Calculations with r2SCAN, performed in VASP, provide the density of states near the Fermi level, volume per atom, degree of spin polarisation near the Fermi level and net spin moment per atom of the 9 crystals that contain iron tabulated below.

| crystal | DOS within 0.2 eV of the Fermi level (states/eV per atom) | volume per atom (Å³) | degree of spin polarisation (%) | net moment per atom (μB) |
|---|---|---|---|---|
| Fe7Ru (Im-3m) | 0.8 | 12.176 | 51.9 | 2.507 |
| Fe3Co2Ni (P-3m1) | 1.1 | 11.417 | 75.6 | 2.244 |
| MnFe2NiPt2 (P4/mmm) | 0.7 | 13.443 | 61.1 | 1.950 |
| Fe3Si (Cu3Au type) | 0.5 | 11.618 | 1.1 | 1.880 |
| FeCoNi (I4mm) | 0.7 | 11.075 | 59.9 | 1.804 |
| GaFe6Si (R-3m) | 0.8 | 11.634 | 52.5 | 1.785 |
| FeCo2Pd (I4/mmm) | 0.7 | 12.309 | 63.8 | 1.768 |
| YFeCo (Imma) | 0.5 | 16.087 | 38.1 | 1.025 |
| Fe3CoB4 (Pm) | 0.6 | 7.964 | 28.5 | 0.671 |

No clear relation between density of states near the Fermi level and volume per atom can be seen in this table. The crystals YFeCo and Fe3CoB4 mark the two ends of the range in volume per atom, with 16.087 Å³ and 7.964 Å³, respectively.